This data set lists the estimated Vickers hardness and elastic constant C12 of 18 crystals of space group P3m1. All values were calculated with PET-OMAD-S in UPET.

```
crystal     estimated Vickers hardness (GPa)  C12 (GPa)
SiSn7                                   2.86         31
AlB2PN2                                18.43        159
In2SbAs                                 3.01         35
Ga3SbP2                                 5.37         43
GaAlAs2                                 5.38         51
InAlN2                                 10.67        115
Al2InSbP2                               4.08         48
Al2InN3                                12.54        109
AlGa3P4                                 6.56         55
Ga3Sb2As                                4.43         37
GaBSb2                                  5.43         43
SiC                                    26.79         87
In3AsPN                                 4.16         50
SiGe4Sn                                 4.86         38
Al6Sb2AsP3                              4.90         45
AlIn2P3                                 5.00         48
Ga2SbAs                                 4.47         34
In2AsP                                  4.08         45
```

Of the crystals listed, SiSn7 has the lowest elastic constant C12 (31 GPa) and AlB2PN2 the highest (159 GPa). There is a broad tendency for a higher estimated Vickers hardness to go with a higher elastic constant C12. One counter-example is Ga3SbP2, whose estimated Vickers hardness of 5.37 GPa is higher than the 4.16 GPa of In3AsPN. Even so, its elastic constant C12 is lower, at 43 GPa compared with 50 GPa. The 4 crystals that contain nitrogen have a mean elastic constant C12 of 108 GPa. For the remaining entries the mean is 46 GPa.

The calculations say nothing about whether all of these crystals can be made. Some have only ever been proposed in theory.